Crystals of space group Pm-3m: Poisson's ratio, volume per atom and bulk modulus

The following table contains Poisson's ratio, volume per atom and bulk modulus for 9 crystals of space group Pm-3m. The values were calculated with VASP 6.6.1 at the PBEsol level.

```
crystal,Poisson's ratio,volume per atom (Å³),bulk modulus (GPa)
CaZn3O4,0.2879,10.748,159.20
Y3AlP4,0.2489,21.015,87.64
Ca3SnSe4,0.2551,25.661,53.63
Li8Se3O,0.4046,14.891,40.93
Na3AuO,0.2402,18.817,34.60
K3AuO,0.2518,28.203,21.31
K4IF3,0.2652,28.118,18.89
Rb3AuO,0.2605,32.867,18.05
Rb4I3F,0.2862,44.579,11.98
```

The highest bulk modulus in the table is found for CaZn3O4 (159.20 GPa), the lowest for Rb4I3F (11.98 GPa). Crystals with a higher bulk modulus tend to have a smaller volume per atom. This tendency is not followed by Y3AlP4 and Li8Se3O. Although Y3AlP4 has the higher bulk modulus (87.64 GPa against 40.93 GPa), its volume per atom is larger (21.015 Å³ against 14.891 Å³). A steady fall of the bulk modulus is observed down the group in the series Na3AuO 34.60 GPa, K3AuO 21.31 GPa, Rb3AuO 18.05 GPa, in which only one element is changed.